## Calculated lattice parameter a and Poisson's ratio for crystals of space group Pmmn

Computed values of the lattice parameter a and Poisson's ratio are given for 6 crystals of space group Pmmn. We used r2SCAN within VASP.

```
crystal   a (Å)  Poisson's ratio
AlNi     2.8420            0.310
NiSi     2.9660            0.314
Zr2CN    3.2639            0.203
PdSi     3.3855            0.340
Nb2O5    3.8209            0.344
Ta2O5    3.8442            0.370
```

Among these crystals, the Poisson's ratio is highest for Ta2O5 (0.370). It is lowest for Zr2CN (0.203). Crystals with a larger lattice parameter a tend to have a higher Poisson's ratio. The trend is not strict. An exception appears for Zr2CN and AlNi. Their lattice parameters a are 3.2639 Å and 2.8420 Å, so the lattice parameter a of Zr2CN is larger. Their Poisson's ratios are 0.203 and 0.310, so the Poisson's ratio of Zr2CN is lower.